Distance to the site's neighbours, substitution energy and change in volume per atom of hafnium-doped crystals that contain nitrogen

We now look at 8 hafnium-doped crystals that contain nitrogen. Their distance to the site's neighbours, substitution energy and change in volume per atom, as given below, come from SevenNet-0 calculations carried out in SevenNet.

| crystal | crystal structure | defect | mean distance to neighbours (Å) | substitution energy (eV) | change in volume (%) |
|---|---|---|---|---|---|
| Zr2TiN3 | P-3m1 | Hf-doped, cell of 24 atoms | 2.24 | −0.33 | −0.463 |
| Zr3CN2 | P-3m1 | Hf-doped, cell of 24 atoms | 2.31 | −0.22 | −0.415 |
| Zr2CN | R-3m | Hf-doped, cell of 28 atoms | 2.31 | −0.25 | −0.303 |
| ZrN | I4/mmm | Hf-doped, +3% biaxial strain in the (001) plane, cell of 32 atoms | 2.29 | −0.16 | −0.173 |
| ScN | rock salt | Hf-doped, cell of 32 atoms | 2.22 | −0.48 | 0.370 |
| TaNbVN3 | P3m1 | Hf-doped, cell of 24 atoms | 2.24 | −1.02 | 0.571 |
| Nb5C2N3 | Cm | Hf-doped, cell of 30 atoms | 2.28 | −0.92 | 0.702 |
| Nb3CN2 | P-6m2 | Hf-doped, cell of 24 atoms | 2.29 | −0.94 | 0.975 |

There is a general tendency for the substitution energy to be lower in crystals whose change in volume per atom is larger. An exception appears with Hf-doped ZrN and Hf-doped Zr2TiN3. The substitution energy of Hf-doped ZrN is higher (−0.16 eV, against −0.33 eV for Hf-doped Zr2TiN3), even though Hf-doped ZrN has the larger change in volume per atom (−0.173 %, against −0.463 %). The 3 crystals that contain niobium have a mean substitution energy of −0.96 eV, while the others have a mean of −0.29 eV. The highest substitution energy in the table belongs to Hf-doped ZrN (−0.16 eV). The lowest substitution energy belongs to Hf-doped TaNbVN3 (−1.02 eV). The defects are neutral, and their energies refer to atoms exchanged with the pure elements.